The density of states near the Fermi level and outward shift of the neighbours of 14 point defects in crystals that contain silicon have been calculated with LDA, using the unnamed code. The results are collected in the following table.

```
crystal      crystal structure                                                      defect  DOS within 0.4 eV of the Fermi level (states/eV per atom)  mean outward shift of neighbours (Å)
YIr2Si2                 I4/mmm                                 Y vacancy, cell of 24 atoms                                                       0.34                                −0.002
Si3Ge4Sn                  P3m1                  Si vacancy (site 3 of 3), cell of 31 atoms                                                       0.19                                −0.256
PdPtSiGe                    Pm  Ge vacancy (next to 2 Pd, 4 Pt and 2 Si), cell of 31 atoms                                                       0.26                                −0.033
Hf3Ni2Si3                 Cmcm                 Hf vacancy (16-fold site), cell of 47 atoms                                                       0.53                                −0.021
Co3PdSi8                  Cmmm        Si vacancy (next to 4 Co and 6 Si), cell of 23 atoms                                                       0.38                                −0.008
SiSn2C                     R3m                  Sn vacancy (4-fold site), cell of 27 atoms                                                       0.20                                −0.535
CoNi3Si8                P4/mmm                                Co vacancy, cell of 47 atoms                                                       0.26                                −0.076
NbSiC2                  P6_3mc                         Si-on-Nb antisite, cell of 32 atoms                                                       0.37                                −0.163
CeIr2Si2                P4/nmm                  Si vacancy (4-fold site), cell of 29 atoms                                                       1.23                                −0.176
Si3GeSnC3                 P3m1                  Si vacancy (site 1 of 3), cell of 31 atoms                                                       0.17                                 0.224
CoPd2RuSi8                P2/m           Si-on-Pd antisite (site 1 of 2), cell of 24 atoms                                                       0.32                                 0.035
Si3Ge3Sn2C2                R3m          Sn-on-Ge antisite (next to 3 Si), cell of 30 atoms                                                       0.18                                 0.151
In2SiS                     R3m                                 S vacancy, cell of 27 atoms                                                       0.30                                −0.544
WMoSi4                    Cmmm   Si vacancy (next to 3 Mo, 5 Si and 2 W), cell of 47 atoms                                                       0.25                                −0.036
```

The smallest outward shift of the neighbours was calculated for the S vacancy in In2SiS and the largest for the Si vacancy in Si3GeSnC3, with values of −0.544 Å and 0.224 Å respectively. In this set, the density of states near the Fermi level and the outward shift of the neighbours appear to be unrelated.